## A comparison of density, lattice parameter a and minimum direct gap among crystals with the rock-salt structure

The entries of the following table give the density, lattice parameter a and minimum direct gap of 13 crystals with the rock-salt structure, as computed with vdW-DF-cx in SIESTA. The mean atomic mass listed in the table is obtained from the formula, not from the calculations.

| crystal | density (g/cm³) | a (Å) | mean atomic mass (u) | minimum direct gap (eV) |
|---|---|---|---|---|
| RbBr | 3.346 | 6.898 | 82.7 | 4.55 |
| PbTe | 8.085 | 6.503 | 167.4 | 0.82 |
| BaS | 4.348 | 6.373 | 84.7 | 2.36 |
| SrS | 3.660 | 6.011 | 59.8 | 2.93 |
| RbH | 2.660 | 6.000 | 43.2 | 2.95 |
| PbS | 7.497 | 5.963 | 119.6 | 0.43 |
| NaCl | 2.120 | 5.678 | 29.2 | 5.21 |
| MgSe | 4.086 | 5.517 | 51.6 | 2.62 |
| MgS | 2.596 | 5.244 | 28.2 | 3.76 |
| NaF | 2.665 | 4.712 | 21.0 | 6.25 |
| ZnO | 6.878 | 4.283 | 40.7 | 2.30 |
| MgO | 3.467 | 4.261 | 20.2 | 4.44 |
| BN | 3.832 | 3.504 | 12.4 | 5.82 |

On the whole, the minimum direct gap runs against the density, with crystals of higher density mostly showing a smaller minimum direct gap. The trend does not hold for every pair. For BN the density is 3.832 g/cm³, higher than the 2.660 g/cm³ of RbH, but the minimum direct gap of BN is 5.82 eV, which is larger than the 2.95 eV found for RbH. A steady fall of the minimum direct gap is seen in MgO 4.44 eV, MgS 3.76 eV, MgSe 2.62 eV, a series whose members differ only in one element taken from successive rows of the same group.